For 17 crystals of three elements, the volume per atom, formation energy and minimum direct gap were calculated with LDA using CP2K. The results are tabulated below. No calculation was needed for the mean atomic mass, which followed from the formula.

<table>
<tr><th>crystal</th><th>volume per atom (Å³)</th><th>formation energy (eV/atom)</th><th>minimum direct gap (eV)</th><th>mean atomic mass (u)</th></tr>
<tr><td>NaInSe2 (I4/mcm)</td><td>23.82</td><td>−0.784</td><td>1.26</td><td>73.9</td></tr>
<tr><td>Al4SbAs3 (Pmm2)</td><td>23.74</td><td>−0.403</td><td>0.96</td><td>56.8</td></tr>
<tr><td>B6PN5 (P-62m)</td><td>9.80</td><td>−1.053</td><td>0.95</td><td>13.8</td></tr>
<tr><td>GaAlSb2 (Cm)</td><td>28.07</td><td>−0.162</td><td>0.44</td><td>85.1</td></tr>
<tr><td>GaAlP2 (Pmn2_1)</td><td>19.86</td><td>−0.531</td><td>1.45</td><td>39.7</td></tr>
<tr><td>AlGa3Sb4 (Cm)</td><td>27.92</td><td>−0.150</td><td>0.18</td><td>90.4</td></tr>
<tr><td>InAlN2 (Pmma)</td><td>16.17</td><td>−0.398</td><td>0.83</td><td>42.5</td></tr>
<tr><td>Mg2Zn3S5 (R3m)</td><td>20.10</td><td>−1.120</td><td>2.17</td><td>40.5</td></tr>
<tr><td>Al5InP6 (C222)</td><td>20.72</td><td>−0.565</td><td>1.54</td><td>36.3</td></tr>
<tr><td>Cd4Te3Se (Pm)</td><td>31.99</td><td>−0.398</td><td>0.37</td><td>113.9</td></tr>
<tr><td>Al3GaS6 (Cm)</td><td>18.14</td><td>−1.121</td><td>1.61</td><td>34.3</td></tr>
<tr><td>YIn4N5 (I4/m)</td><td>12.72</td><td>−0.464</td><td>0.96</td><td>61.8</td></tr>
<tr><td>Al6AsP5 (Pmm2)</td><td>20.37</td><td>−0.611</td><td>1.31</td><td>32.6</td></tr>
<tr><td>LaIO (P4/nmm)</td><td>25.05</td><td>−3.140</td><td>3.56</td><td>93.9</td></tr>
<tr><td>MgZrO3 (P4mm)</td><td>13.45</td><td>−3.026</td><td>2.27</td><td>32.7</td></tr>
<tr><td>TiSiO4 (F-43m)</td><td>20.09</td><td>−3.075</td><td>4.35</td><td>23.3</td></tr>
<tr><td>ZnSnN2 (R-3m)</td><td>10.89</td><td>0.029</td><td>0.79</td><td>53.0</td></tr>
</table>

The largest minimum direct gap in the table belonged to TiSiO4 (4.35 eV), the smallest to AlGa3Sb4 (0.18 eV). The formation energy mostly fell as the minimum direct gap rose across the table. An exception appeared between GaAlP2 and B6PN5. The minimum direct gap was 1.45 eV for GaAlP2 and 0.95 eV for B6PN5, but the formation energy was −0.531 eV/atom and −1.053 eV/atom, so the formation energy of GaAlP2 was higher.